## Young's modulus and bulk modulus for a set of crystals that contain lead

Below are the Young's modulus and bulk modulus of 14 crystals that contain lead. All values come from calculations with MACE-MPA-0 in MACE.

| crystal | structure | Young's modulus (GPa) | bulk modulus (GPa) |
|---|---|---|---|
| CdPbTe2 | R-3m | 42.7 | 42.00 |
| SiGe2Pb | R3m | 50.5 | 47.29 |
| SiGePbC | I2_12_12_1 | 58.3 | 68.34 |
| Pb2SeS | P4/mmm | 58.9 | 46.52 |
| ZrTiPb2O6 | Amm2 | 67.0 | 65.00 |
| Si8GeSnPb2 | Cm | 71.3 | 65.07 |
| ZnCuPb2O6 | R3 | 89.2 | 123.34 |
| Si5SnPbC5 | P3m1 | 100.3 | 92.28 |
| Si14GePb | P-42m | 102.3 | 77.93 |
| Ba2MoPbO6 | P4/mmm | 135.1 | 96.07 |
| TiRuPb2O6 | P4/mmm | 178.2 | 177.18 |
| NbCoPb | half-Heusler | 182.3 | 171.65 |
| Ba2TiPbO6 | Fm-3m | 183.8 | 130.95 |
| SrSiGePbO6 | Pmmm | 252.4 | 161.35 |

The Young's modulus mostly follows the bulk modulus: crystals with a higher bulk modulus generally show a higher Young's modulus. Compare SiGePbC with ZrTiPb2O6: the bulk modulus is higher for SiGePbC (68.34 GPa) than for ZrTiPb2O6 (65.00 GPa), while the Young's modulus of SiGePbC (58.3 GPa) is lower than that of ZrTiPb2O6 (67.0 GPa). This is an exception to the tendency.